The table below lists the distance to the site's neighbours, substitution energy and change in volume per atom of 12 gold-doped crystals, as calculated with MACE-MPA-0 in MACE.

| crystal | crystal structure | defect | mean distance to neighbours (Å) | substitution energy (eV) | change in volume (%) |
|---|---|---|---|---|---|
| Na2Pt | Cmcm | Au-doped, +1.5% biaxial strain in the (10-10) plane, cell of 24 atoms | 3.19 | −1.14 | 1.011 |
| CuSn | NiAs type | Au-doped, cell of 32 atoms | 2.79 | −0.34 | 1.562 |
| HgPt3 | Cu3Au type | Au-doped, cell of 32 atoms | 2.85 | 0.03 | −0.576 |
| ZnCdGe2P4 | I-4 | Au-doped, cell of 32 atoms | 2.45 | 0.15 | −1.640 |
| LiPd2Sn | Heusler | Au-doped, cell of 32 atoms | 2.78 | 0.61 | 0.867 |
| Ni2Ge | P6_3/mmc | Au-doped, cell of 36 atoms | 2.71 | 1.06 | 2.225 |
| MgZn6Te2Se5 | R3m | Au-doped, cell of 42 atoms | 2.71 | 1.20 | 0.461 |
| Pt2Si3 | P6_3/mmc | Au-doped, cell of 40 atoms | 2.60 | 1.92 | 0.586 |
| Al2Ru | I4/mmm | Au-doped, cell of 27 atoms | 2.84 | 1.98 | 1.590 |
| Mg2SnS4 | Pnma | Au-doped, cell of 28 atoms | 2.68 | 3.69 | 0.410 |
| Mg3ZnO4 | C2/m | Au-doped, cell of 32 atoms | 2.35 | 4.56 | 2.790 |
| MgZn2O3 | P3m1 | Au-doped, +0.75% biaxial strain in the (0001) plane, cell of 24 atoms | 2.27 | 6.46 | 2.152 |

No crystal in the table exceeds Au-doped MgZn2O3 in substitution energy, which reaches 6.46 eV there, and none falls below Au-doped Na2Pt, at −1.14 eV. On the whole, the substitution energy is lower where the distance to the site's neighbours is larger, though the tendency is not without exceptions. An exception is Au-doped Al2Ru: its distance to the site's neighbours is larger than that of Au-doped ZnCdGe2P4 (2.84 Å against 2.45 Å), yet its substitution energy is higher (1.98 eV against 0.15 eV). Defect energies here refer to neutral defects, where atoms are exchanged with the pure elements.